Crystals of three elements: transverse speed of sound and elastic constant C33

We calculated the transverse speed of sound and elastic constant C33 of 7 crystals of three elements. The method was PET-MAD-S 1.6, and the program was UPET 0.3.1.

```
crystal	transverse speed of sound (km/s)	C33 (GPa)
In4CuAg (I422)	1.300	90.1
Ba2HfSe4 (I4/mmm)	2.084	93.8
CdSiAs2 (P3m1)	2.167	123.1
Al2CuRh (P3m1)	2.994	264.9
TaNb2Mo3 (P4/mmm)	2.506	282.2
Nb4CN2 (I4/mmm)	3.562	380.9
AlCuO2 (P6_3/mmc)	4.260	581.2
```

The elastic constant C33 of AlCuO2 is the highest in this set, at 581.2 GPa. At the other end, In4CuAg has an elastic constant C33 of 90.1 GPa. Sorting by elastic constant C33 roughly sorts the crystals by transverse speed of sound as well. Where the elastic constant C33 is higher, the transverse speed of sound is usually higher. TaNb2Mo3 and Al2CuRh run against this trend. TaNb2Mo3 has the higher elastic constant C33 (282.2 GPa against 264.9 GPa). Yet its transverse speed of sound is lower, at 2.506 km/s against 2.994 km/s.